# Shear modulus, Poisson's ratio, mean nearest-neighbour distance and band gap of crystals of space group Fm-3m

Below are shear modulus, Poisson's ratio, mean nearest-neighbour distance and band gap for 9 crystals of space group Fm-3m. These are calculated values, obtained with PBE in SIESTA.

| crystal | shear modulus (GPa) | Poisson's ratio | mean nearest-neighbour distance (Å) | band gap (eV) |
|---|---|---|---|---|
| Li3Hg | 15 | 0.31 | 2.78 | 0.00 |
| NaPF6 | 14 | 0.31 | 1.73 | 6.82 |
| K3Na | 3 | 0.32 | 4.21 | 0.00 |
| KNa3 | 3 | 0.34 | 3.83 | 0.00 |
| NaSbF6 | 8 | 0.35 | 1.99 | 4.26 |
| Li3Mg | 7 | 0.35 | 2.97 | 0.00 |
| NaAsF6 | 8 | 0.36 | 1.85 | 4.38 |
| Cs2ScInBr6 | 6 | 0.37 | 2.98 | 2.22 |
| TiTl2AgF6 | 5 | 0.42 | 2.25 | 0.00 |

Where the shear modulus is higher, the mean nearest-neighbour distance is mostly smaller. The tendency does not hold for Li3Hg and NaAsF6. Here Li3Hg has the higher shear modulus, 15 GPa against 8 GPa, but a larger mean nearest-neighbour distance, 2.78 Å against 1.85 Å. Another case is Li3Mg compared with TiTl2AgF6. Li3Mg has the higher shear modulus of the two, 7 GPa, while TiTl2AgF6 has 5 GPa. However, the mean nearest-neighbour distance of Li3Mg is 2.97 Å, which is larger than the value for TiTl2AgF6, 2.25 Å.